Listed below are the band gap and effective electron mass of 6 crystals that contain titanium, each of them calculated at the r2SCAN+D3(BJ) level with VASP.

| crystal | band gap (eV) | electron mass (mₑ) |
|---|---|---|
| TiGeTe6 (C2/m) | 0.4 | 0.2 |
| TiSnSeS3 (P3m1) | 0.3 | 0.8 |
| TiSnS4 (P3m1) | 0.7 | 0.9 |
| TiPt2Se4S2 (Cm) | 0.6 | 1.0 |
| Ti2Sn3Se5S5 (Cm) | 0.5 | 1.0 |
| TiBr2Cl2 (C2) | 2.0 | 4.4 |

On the whole, crystals with a larger band gap also tend to have a larger effective electron mass, although the tendency is not without exceptions. An exception can be seen in TiSnS4 compared with Ti2Sn3Se5S5, since TiSnS4 has a larger band gap (0.7 eV as opposed to 0.5 eV) but a smaller effective electron mass (0.9 mₑ as opposed to 1.0 mₑ). Within this set, TiBr2Cl2 has the largest band gap, at 2.0 eV, whereas TiSnSeS3 has the smallest band gap, at 0.3 eV.